### Lattice parameter b and density of states near the Fermi level for a set of crystals of space group Pm that contain silicon

Here we collect calculated lattice parameter b and density of states near the Fermi level for 16 crystals of space group Pm that contain silicon. The calculations used PW91 and were run in SIESTA 5.4.2. The mean atomic mass is included for reference. It is fixed by the formula, not computed.

| crystal | b (Å) | DOS within 0.2 eV of the Fermi level (states/eV per atom) | mean atomic mass (u) |
|---|---|---|---|
| TiCo2IrSi4 | 3.720 | 0.730 | 58.79 |
| ZrCoNi2Si4 | 3.698 | 0.486 | 47.49 |
| Co3NiSi3Ge | 3.160 | 0.463 | 49.05 |
| TiIrRu2Si4 | 4.004 | 0.440 | 69.32 |
| Ni2Ru2Si3Ge | 3.061 | 0.366 | 59.55 |
| CoNi2IrSi4 | 3.267 | 0.365 | 60.11 |
| Ni2PdPtSi4 | 3.462 | 0.344 | 66.40 |
| CoNi2AuSi4 | 3.454 | 0.326 | 60.70 |
| Ni2Ir2Si3Ge | 3.476 | 0.322 | 82.34 |
| Ni2Pd2Si3Ge | 3.427 | 0.320 | 60.89 |
| TiNi2IrSi4 | 3.789 | 0.318 | 58.73 |
| HfTi3Si4 | 3.688 | 0.305 | 54.30 |
| TiPd2IrSi4 | 3.946 | 0.297 | 70.66 |
| CoNi2PtSi4 | 3.367 | 0.281 | 60.47 |
| NiPd2PtSi4 | 3.487 | 0.280 | 72.37 |
| Si2GeC | 3.515 | 0.061 | 35.20 |

The lattice parameter b is largest for TiIrRu2Si4 (4.004 Å) and smallest for Ni2Ru2Si3Ge (3.061 Å). We see no clear trend connecting the density of states near the Fermi level to the lattice parameter b here. Compare TiCo2IrSi4 and HfTi3Si4. Their lattice parameters b are almost equal, 3.720 Å and 3.688 Å, while the density of states near the Fermi level is 0.730 states/eV per atom for TiCo2IrSi4 and 0.305 states/eV per atom for HfTi3Si4. The 5 crystals that contain titanium have a mean lattice parameter b of 3.829 Å, compared with 3.398 Å for the others.